## Survey of band gaps across crystals of space group Fm-3m

For 11 crystals of space group Fm-3m, the band gaps were calculated with PBE using SIESTA 5.4.2, and the results are collected in the table below. The crystal structures were relaxed beforehand with PBEsol, a different method from the one used for the values here. The column for mean atomic mass follows from each formula alone and is independent of the calculations.

```
crystal    mean atomic mass (u)  band gap (eV)
Ca2LaNbO6                 40.80           2.97
Sr2HfTiO6                 49.76           2.54
K2LuCuI6                 107.81           1.61
Sr2NiWO6                  51.38           1.12
La2TiNiO6                 48.04           1.01
TaFePb2O6                 74.72           0.28
SrLi3                     27.11           0.00
Rb2WCl6                   63.05           0.00
BaSrV2O6                  42.28           0.00
Ba2NiMoS6                 62.17           0.00
Ba2FeWO6                  61.03           0.00
```

There is no evident trend linking the mean atomic mass to the band gap across these entries. Among the crystals that contain barium, 3 in all, the mean band gap comes to 0.00 eV, whereas the other entries give a mean of 1.19 eV.